## Formation energy and volume per atom for a set of crystals that contain iodine

The table below lists the formation energy and volume per atom of 15 crystals that contain iodine, as calculated with PET-OMAD-S in UPET 0.3.1. The column of mean atomic masses was derived from the formulas, not from the calculations.

| crystal | structure | formation energy (eV/atom) | mean atomic mass (u) | volume per atom (Å³) |
|---|---|---|---|---|
| CsCaI3 | Pnma | -1.764 | 111 | 42.17 |
| CsRbPbI5Br | Imm2 | -0.997 | 127 | 42.02 |
| SrCaPI | Pmm2 | -1.151 | 71 | 41.28 |
| BaI2 | Pnma | -1.950 | 130 | 40.54 |
| K4HI3 | Pm-3m | -1.183 | 67 | 40.22 |
| RbCaI3 | Pnma | -1.727 | 101 | 40.19 |
| K3LiI4 | Pm-3m | -1.460 | 79 | 39.56 |
| CsKAgBiI4Br2 | I-4m2 | -1.026 | 116 | 39.55 |
| Cs2SnI3Br3 | Fmm2 | -1.230 | 112 | 39.30 |
| InI | Cmcm | -0.553 | 121 | 34.50 |
| Mg4PI5 | P-62m | -0.932 | 76 | 34.00 |
| Cu2HgI4 | I-42m | -0.349 | 119 | 31.88 |
| CuAg3I4 | P-43m | -0.284 | 112 | 31.76 |
| Bi2Sb2P3I3 | Cm | 0.100 | 114 | 30.39 |
| CuAgI2 | P3m1 | -0.259 | 106 | 29.72 |

Of the crystals listed, CsCaI3 has the largest volume per atom (42.17 Å³), while CuAgI2 has the smallest volume per atom (29.72 Å³). Crystals with a higher formation energy are generally found to have a smaller volume per atom, although the trend is not followed in every case. If CsRbPbI5Br is compared with K3LiI4, the tendency is seen to be reversed. The formation energy of CsRbPbI5Br (-0.997 eV/atom) is higher than that of K3LiI4 (-1.460 eV/atom), whereas its volume per atom (42.02 Å³) is larger than that of K3LiI4 (39.56 Å³). The table may be divided into the 3 crystals that contain copper and the others. The mean volume per atom is 31.12 Å³ in the first group and 38.64 Å³ in the second.